The change in volume per atom and distance to the site's neighbours of 20 point defects in crystals that contain sulfur were computed with the unnamed plane-wave code, using PBE, and are shown in the following table.

| crystal | crystal structure | defect | change in volume (%) | mean distance to neighbours (Å) |
|---|---|---|---|---|
| La4Se3S | Pm-3m | I-doped, cell of 32 atoms | 1.84 | 3.27 |
| Sn4Te2SeS5 | Cm | 25% I | 0.94 | 3.23 |
| SnPbSeS | R3m | In-doped, cell of 28 atoms | −1.47 | 3.01 |
| AlCuSeS | Cm | Br-doped, −2.25% biaxial strain in the (11-20) plane, cell of 36 atoms | 0.76 | 2.93 |
| Ge4SeS3 | Cm | Ga-doped, cell of 32 atoms | 6.53 | 2.85 |
| HfPtSe2S2 | Imm2 | Bi-doped, cell of 24 atoms | 3.87 | 2.81 |
| Ca2CdHgS4 | P3m1 | 25% P | 1.10 | 2.73 |
| Sn4TeSe2S5 | Cm | P-doped, cell of 24 atoms | −2.00 | 2.64 |
| CdHgTeS | P-4m2 | As-doped, cell of 32 atoms | 0.31 | 2.62 |
| TaSnS2 | P6_3/mmc | Se-doped, cell of 32 atoms | 0.74 | 2.59 |
| Zn2Cd3S5 | Cm | In-doped, cell of 30 atoms | 1.34 | 2.58 |
| Hg3TeS2 | P3m1 | Mn-doped, cell of 24 atoms | −1.85 | 2.53 |
| GaCuS2 | Pmn2_1 | 25% Ge | 2.57 | 2.52 |
| TiSn3S8 | R-3m | Nb-doped, cell of 48 atoms | −0.13 | 2.50 |
| Ta3S2 | Aem2 | Nb-doped, cell of 40 atoms | 0.06 | 2.48 |
| Zn7CdS8 | P3m1 | 12.5% P | 0.07 | 2.40 |
| Ga2S3 | Cc | Cl-doped, cell of 30 atoms | 2.17 | 2.37 |
| VCu3S4 | P-43m | Ti-doped, cell of 32 atoms | 1.14 | 2.28 |
| Zr2TeSO2 | P2_1 | N-doped, cell of 24 atoms | 2.11 | 1.99 |
| CoSO4 | Cmcm | N-doped, cell of 36 atoms | −0.39 | 1.57 |

The change in volume per atom ranges from −2.00 % for P-doped Sn4TeSe2S5 to 6.53 % for Ga-doped Ge4SeS3. Knowing the distance to the site's neighbours of a crystal in this table tells little about its change in volume per atom. With a distance to the site's neighbours of 2.53 Å for Mn-doped Hg3TeS2 and 2.52 Å for GaCuS2 with 25% Ge, the two are almost equal in distance to the site's neighbours. Their change in volume per atom, however, differs clearly: −1.85 % against 2.57 %.